**Crystals that contain thallium: density and minimum direct gap**

For 9 crystals that contain thallium, the density and minimum direct gap were calculated with PBEsol, using the unnamed plane-wave code, and are collected in the table that follows. The mean atomic mass is given for reference. It is determined by the formula rather than by the calculations.

```
crystal           structure  density (g/cm³)  minimum direct gap (eV)  mean atomic mass (u)
TlCl              CsCl type             7.44                     1.79                 119.9
TlZnBr3    cubic perovskite             6.25                     1.05                 101.9
KTlSe2               I4/mcm             5.88                     1.19                 100.4
Rb2TlRhF6             Fm-3m             5.30                     1.94                  59.2
TlBr            zinc blende             4.83                     2.91                 142.1
ScTlO2                 R-3m             8.18                     1.11                  70.3
TlInTe2              I4/mcm             7.58                     0.39                 143.6
RbTlF3                Fm-3m             5.46                     2.31                  69.4
TlBr              CsCl type             7.87                     1.59                 142.1
```

A larger minimum direct gap is generally accompanied by a lower density in this table. One exception is TlBr (CsCl type). Its minimum direct gap of 1.59 eV exceeds the 1.05 eV of TlZnBr3, while its density, at 7.87 g/cm³, is higher than that of TlZnBr3, at 6.25 g/cm³. Of the crystals in the table, TlBr (zinc blende) has the largest minimum direct gap, at 2.91 eV, and TlInTe2 the smallest, at 0.39 eV.